Lattice parameter a and static permittivity across crystals with the rock-salt structure

This table holds calculated values of the lattice parameter a and static permittivity for 9 crystals with the rock-salt structure. The calculations were done in VASP at the PBE level.

| crystal | a (Å) | static relative permittivity |
|---|---|---|
| CaO | 4.84 | 16.30 |
| BaS | 6.46 | 14.89 |
| KH | 5.69 | 8.29 |
| CsCl | 7.08 | 6.33 |
| SrS | 6.06 | 11.88 |
| SrO | 5.21 | 20.31 |
| BaSe | 6.68 | 14.06 |
| CaTe | 6.40 | 12.97 |
| ZnO | 4.34 | 30.34 |

Among these crystals, CsCl has the largest lattice parameter a, at 7.08 Å, and ZnO the smallest lattice parameter a, at 4.34 Å. Crystals with a higher static permittivity mostly have a smaller lattice parameter a, although this is a tendency rather than a strict rule. Compare BaS with KH. Although the static permittivity of BaS (14.89) is higher than that of KH (8.29), the lattice parameter a of BaS (6.46 Å) is larger than that of KH (5.69 Å). For the 3 crystals that contain oxygen, the mean lattice parameter a comes to 4.80 Å. The remaining crystals average 6.39 Å.